Survey of mean nearest-neighbour distance, density and formation energy across crystals that contain nickel

The table lists 16 crystals that contain nickel with their mean nearest-neighbour distance, density and formation energy. All values were calculated with PBEsol in the unnamed code.

```
crystal,mean nearest-neighbour distance (Å),density (g/cm³),formation energy (eV/atom)
Ta8Ni3Pt (Ibam),2.5378,15.98,-0.30
ZrNi3 (P6_3/mmc),2.4927,8.79,-0.49
Ni2SbAs (Cm),2.4026,8.49,-0.30
Ni2BC (C2/m),1.7721,7.29,0.12
InNiSb (half-Heusler),2.6785,8.29,-0.18
MgCd2NiO4 (P3m1),2.0229,5.66,-1.24
NiCl (rock salt),2.4259,5.47,0.01
NiRu11 (P-6m2),2.6040,12.34,0.02
TiNiO3 (R-3),1.9013,5.24,-2.13
NiCuSi4 (R-3m),2.3553,4.69,-0.16
In3Ni2Au (Cmmm),2.6476,9.91,-0.21
NiPt3Si4 (P2_1/m),2.3632,11.11,-0.69
Ni4CuSn2Sb (I4/mmm),2.4752,8.46,0.21
Y2MnNiO6 (P-6m2),1.9473,5.36,-2.44
Ni3Ru5Ge4 (Pmm2),2.4418,10.30,-0.10
VCoNiSi3 (R3m),2.3133,5.43,-0.52
```

Crystals with a higher density tend to have a larger mean nearest-neighbour distance as well. The rule is not strict. NiPt3Si4 is an exception. Its density is higher than that of InNiSb (11.11 g/cm³ against 8.29 g/cm³). Yet its mean nearest-neighbour distance, 2.3632 Å, is smaller than that of InNiSb, 2.6785 Å.